## Calculated effective electron mass, transverse speed of sound, bulk modulus and Poisson's ratio of crystals that contain oxygen

This table collects the calculated effective electron mass, transverse speed of sound, bulk modulus and Poisson's ratio of 9 crystals that contain oxygen. All values come from LDA calculations carried out in CP2K 2026.2.

| crystal | structure | electron mass (mₑ) | transverse speed of sound (km/s) | bulk modulus (GPa) | Poisson's ratio |
|---|---|---|---|---|---|
| Ca3ZnO4 | Pm-3m | 0.204 | 4.506 | 134.84 | 0.2387 |
| Al2GaInO6 | R3 | 0.318 | 4.278 | 218.74 | 0.2915 |
| Sn2CO6 | C2 | 0.350 | 1.860 | 53.17 | 0.3423 |
| ScAlSb2O6 | R3m | 0.452 | 2.861 | 110.22 | 0.3198 |
| ScInCu2O4 | C2/m | 0.487 | 2.655 | 150.29 | 0.3781 |
| Ca3ZnO4 | R-3m | 0.494 | 3.733 | 139.30 | 0.3131 |
| Sc2AlGaO6 | Cm | 0.600 | 3.922 | 171.75 | 0.3251 |
| AsNO | I2_12_12_1 | 0.906 | 2.529 | 43.71 | 0.2517 |
| YScP2O8 | I-4m2 | 2.749 | 4.328 | 173.07 | 0.3054 |

In this table the effective electron mass and the transverse speed of sound show no clear relation.